**Calculated density of states near the Fermi level and net spin moment per atom of films with (110) faces**

The table reports density of states near the Fermi level and net spin moment per atom for 16 films with (110) faces. These values were not measured but calculated, with PBE in VASP 6.6.1. The calculations were carried out on structures that had already been relaxed with PBEsol.

| crystal | crystal structure | film | DOS within 0.2 eV of the Fermi level (states/eV per atom) | net moment per atom (μB) |
|---|---|---|---|---|
| ZnAlGa2Co4(110) | – | 8 Å, Zn at the surface | 0.84 | 0.10 |
| MnCo2Ni2Pt2W(110) | – | 8 Å, W at the surface | 1.13 | 0.79 |
| MnZn(110) | CsCl type | 10.4 Å | 0.76 | 1.55 |
| MnCo2Si(110) | Heusler | 7.9 Å | 0.68 | 1.12 |
| Ni3Pd(110) | – | 8 Å, Pd at the surface | 1.69 | 0.61 |
| FeCoNi2(110) | Pmmm | 6.0 Å | 0.95 | 1.43 |
| CoNiPt2(110) | Pmmm | 6.4 Å | 1.30 | 0.88 |
| Ga2Fe3Ru3(110) | – | 8 Å, Ru at the surface | 0.99 | 0.89 |
| CoRu2Sn(110) | Heusler | 6.5 Å | 1.58 | 0.50 |
| FePt(110) | P4/mmm | 5.7 Å | 1.00 | 1.74 |
| Fe2CoPd(110) | P4/mmm | 3.8 Å | 0.92 | 1.99 |
| Ti5Al3Cu2(110) | – | 10 Å, Cu at the surface | 1.06 | 0.29 |
| Fe3Co5Pt2(110) | – | 10 Å, Pt at the surface | 0.89 | 1.74 |
| MnFe2Ni2(110) | – | 8 Å, Mn at the surface | 1.06 | 2.07 |
| NbVO4(110) | I4_1md | 9.4 Å | 0.40 | 0.33 |
| Ta2Fe(110) | – | 14 Å, Fe at the surface | 1.25 | 0.70 |

Within this set, the net spin moment per atom cannot be inferred from the density of states near the Fermi level, as no clear trend connects the two. Averaged over the 7 crystals that contain iron, the net spin moment per atom is 1.51 μB. For the other crystals, the average is 0.69 μB.